Set out below are the volume per atom, density, Young's modulus and minimum optical phonon frequency of 17 crystals that contain tellurium. Every value was calculated with UPET 0.3.1, using PET-OMAD-S.

```
crystal      structure  volume per atom (Å³)  density (g/cm³)  Young's modulus (GPa)  min. optical phonon at Γ (cm⁻¹)
Zn6TeS5             Cm                 20.57             4.58                     80                            44.18
AlCuTe2           R-3m                 21.66             6.63                     79                            57.70
Zn3Cd2TeS4         R3m                 22.86             4.92                     54                            24.10
Ge3Te2S         I4/mmm                 23.59             5.93                     84                          −140.03
Cd3SnTe2Se2       C2/m                 25.50             7.07                     62                            38.21
TeSe            P4/mmm                 26.25             6.53                     48                            94.69
HgPbTeS         P4/mmm                 26.94             8.74                     51                           −66.73
GePb4TeSe4         R3m                 27.91             8.00                     57                            27.29
Zn2Cd2Te3S          Cm                 28.46             5.62                     49                            31.34
MgPb4Te2Se3        R3m                 28.66             7.79                     59                            32.26
NbTe4           P4/mcc                 28.71             6.98                     68                            67.10
AlInTe3            R-3                 29.09             5.99                     34                            39.47
CdHgTeS            R3m                 29.49             6.65                     35                            19.78
HgPb2TeS2         P3m1                 30.13             7.41                     16                            26.10
Pb6Te3Se2S        C2/m                 30.37             8.27                     56                            32.81
Zn2CdHgTe4        P3m1                 31.17             6.35                     44                            20.58
Cd3HgTe2Se2         Pm                 31.24             6.32                     35                            13.76
```

- The Young's modulus ranges from 16 GPa for HgPb2TeS2 to 84 GPa for Ge3Te2S.
- The volume per atom and the Young's modulus broadly move in opposite directions: where the one is larger, the other is usually lower.
- Compare NbTe4 with Zn3Cd2TeS4: the volume per atom is larger for NbTe4 (28.71 Å³, against 22.86 Å³), whereas the Young's modulus is higher (68 GPa, against 54 GPa).
- A mean Young's modulus of 36 GPa is found for the 5 crystals that contain mercury, and one of 61 GPa for the remaining crystals.
- Although the volume per atom of NbTe4, 28.71 Å³, is close to that of AlInTe3, 29.09 Å³, their Young's moduli differ markedly, at 68 GPa and 34 GPa.

As is customary, imaginary phonon frequencies appear in the table as negative numbers. Any such value indicates that the structure in question is not stable as it stands.